Point defects in crystals that contain oxygen compared by maximum atomic spin moment and gap between filled and empty levels

Calculations with r2SCAN in VASP 6.6.1 give the maximum atomic spin moment and gap between filled and empty levels of 9 point defects in crystals that contain oxygen, collected in the table below. Structural relaxation was done beforehand, with PBEsol.

```json
[
  {"crystal": "Sc2Si2O7", "crystal structure": "C2/m", "defect": "25% Mg", "max. spin moment of an atom (μB)": 0.187, "gap between filled and empty levels (eV)": 0.0},
  {"crystal": "AlGa2InO6", "crystal structure": "R3", "defect": "In vacancy, cell of 39 atoms", "max. spin moment of an atom (μB)": 0.509, "gap between filled and empty levels (eV)": 0.2},
  {"crystal": "LuAl3O6", "crystal structure": "R3", "defect": "Hg-doped, cell of 40 atoms", "max. spin moment of an atom (μB)": 0.134, "gap between filled and empty levels (eV)": 0.0},
  {"crystal": "CsAgO", "crystal structure": "I4/mmm", "defect": "25% Pb", "max. spin moment of an atom (μB)": 0.372, "gap between filled and empty levels (eV)": 0.7},
  {"crystal": "GeO2", "crystal structure": "P3_121", "defect": "Ge vacancy, cell of 26 atoms", "max. spin moment of an atom (μB)": 0.869, "gap between filled and empty levels (eV)": 1.2},
  {"crystal": "Ti3GeO8", "crystal structure": "C222", "defect": "12.5% N", "max. spin moment of an atom (μB)": 0.538, "gap between filled and empty levels (eV)": 0.6},
  {"crystal": "TaInO4", "crystal structure": "P2/c", "defect": "In-on-Ta antisite, cell of 24 atoms", "max. spin moment of an atom (μB)": 0.462, "gap between filled and empty levels (eV)": 0.0},
  {"crystal": "AlIn3O6", "crystal structure": "R3", "defect": "In vacancy (site 3 of 3), cell of 39 atoms", "max. spin moment of an atom (μB)": 0.465, "gap between filled and empty levels (eV)": 0.1},
  {"crystal": "NiO", "crystal structure": "R-3m", "defect": "O vacancy, cell of 27 atoms", "max. spin moment of an atom (μB)": 1.547, "gap between filled and empty levels (eV)": 1.4}
]
```

Where the maximum atomic spin moment is larger, the gap between filled and empty levels is mostly larger too. Not every pair fits. With a maximum atomic spin moment of 0.509 μB, the In vacancy in AlGa2InO6 is ahead of CsAgO with 25% Pb at 0.372 μB, but its gap between filled and empty levels of 0.2 eV is smaller than the 0.7 eV of CsAgO with 25% Pb. Among the 3 crystals that contain indium, the mean gap between filled and empty levels is 0.1 eV. For all the others it is 0.6 eV.